The following table summarises calculated mean nearest-neighbour distance and minimum direct gap for 8 crystals of three elements, obtained with revPBE+D3(BJ) in SIESTA.

| crystal | mean nearest-neighbour distance (Å) | minimum direct gap (eV) |
|---|---|---|
| Mg4As2S (P-6m2) | 2.5101 | 0.790 |
| MgSnO2 (P2_1/m) | 2.0620 | 2.241 |
| Ga3InSe4 (P3m1) | 2.5359 | 0.563 |
| Ga3AsP2 (P3m1) | 2.3774 | 1.392 |
| Cd3Se2S (I-4m2) | 2.6015 | 0.970 |
| Mg3CdS4 (P-43m) | 2.4463 | 3.089 |
| Al2InAs3 (P3m1) | 2.4792 | 1.052 |
| Ga2SeS (P-3m1) | 2.4254 | 1.238 |

At 3.089 eV, the minimum direct gap of Mg3CdS4 is largest among these crystals, and at 0.563 eV, that of Ga3InSe4 is smallest. On the whole, the mean nearest-neighbour distance runs against the minimum direct gap, with crystals of larger minimum direct gap mostly showing a smaller mean nearest-neighbour distance. A counterexample is provided by Mg3CdS4, whose minimum direct gap of 3.089 eV is larger than the 1.392 eV of Ga3AsP2, while its mean nearest-neighbour distance of 2.4463 Å is larger than that of Ga3AsP2, which is 2.3774 Å. Separating the table into the 3 crystals that contain magnesium and the rest gives mean values of the minimum direct gap of 2.040 eV and 1.043 eV respectively.